Calculated transverse speed of sound, elastic constant C44 and lattice parameter a for crystals of the CsCl type

Using GPAW and LDA, we determined the transverse speed of sound, elastic constant C44 and lattice parameter a of 10 crystals of the CsCl type. The table summarizes these results.

| crystal | transverse speed of sound (km/s) | C44 (GPa) | a (Å) |
|---|---|---|---|
| CaIn | 2.24 | 44 | 3.7337 |
| LuZn | 2.02 | 61 | 3.3782 |
| CaCd | 2.13 | 36 | 3.7017 |
| ZrRu | 2.94 | 67 | 3.2024 |
| ScZn | 3.04 | 76 | 3.2552 |
| TaMo | 2.55 | 75 | 3.1705 |
| AlNi | 3.64 | 134 | 2.8344 |
| ScPt | 1.94 | 61 | 3.2301 |
| HfPt | 1.31 | 52 | 3.2663 |
| HfCu | 1.60 | 52 | 3.1611 |

The lattice parameter a ranged from 2.8344 Å for AlNi to 3.7337 Å for CaIn. The elastic constant C44 tended to fall as the lattice parameter a rose. The comparison of ScZn with HfCu ran counter to this: a lattice parameter a of 3.2552 Å against 3.1611 Å came with an elastic constant C44 of 76 GPa against 52 GPa, so the elastic constant C44 of ScZn was higher.